Listed here are 7 sheets that contain titanium together with their density of states near the Fermi level, work function and mean nearest-neighbour distance, which were obtained from PBE calculations in GPAW.

| crystal | DOS within 0.2 eV of the Fermi level (states/eV per atom) | work function (eV) | mean nearest-neighbour distance (Å) |
|---|---|---|---|
| TiReS4 | 0.30 | 5.810 | 2.3935 |
| TiCl3 | 0.76 | 5.178 | 2.4274 |
| TiNbWS6 | 0.48 | 5.974 | 2.4399 |
| TiMoSe2S2 | 0.55 | 5.194 | 2.4665 |
| TiWSe4 | 0.52 | 5.492 | 2.5520 |
| HfTiPTe2 | 0.44 | 4.929 | 2.6619 |
| TiSnPTe2 | 0.50 | 4.808 | 2.7126 |

Across the table, the mean nearest-neighbour distance ranges from 2.3935 Å for TiReS4 to 2.7126 Å for TiSnPTe2. Moving to entries with a larger work function, one usually finds that the mean nearest-neighbour distance is smaller. Compared with TiCl3, TiWSe4 has a larger work function (5.492 eV vs. 5.178 eV) and still a larger mean nearest-neighbour distance (2.5520 Å vs. 2.4274 Å), contrary to the trend.